**Bulk moduli computed for crystals of three elements**

Calculations with r2SCAN in the unnamed plane-wave code were carried out for 8 crystals of three elements, and the resulting bulk moduli are tabulated below. Mean atomic masses are taken from the chemical formula and are not results of the calculations.

```
crystal                    bulk modulus (GPa)  mean atomic mass (u)
InGaP2 (R3m)                               75                 61.62
Ti4AlN3 (P6_3/mmc)                        211                 32.56
MgAl2O4 (spinel)                          201                 20.32
In2SbAs (R3m)                              49                106.58
LiInTe2 (chalcopyrite)                     26                 94.24
TaO2F (P4_2/mmc)                          199                 57.99
CsCaF3 (cubic perovskite)                  55                 46.00
Sc2AlC (P6_3/mmc)                          91                 32.23
```

- A tendency is seen for the mean atomic mass to be lower in crystals whose bulk modulus is higher.
- An exception is InGaP2: its bulk modulus is higher than that of CsCaF3 (75 GPa against 55 GPa), yet its mean atomic mass is higher (61.62 u against 46.00 u).
- The mean bulk modulus is 50 GPa for the 3 crystals that contain indium and 151 GPa for all others in the table.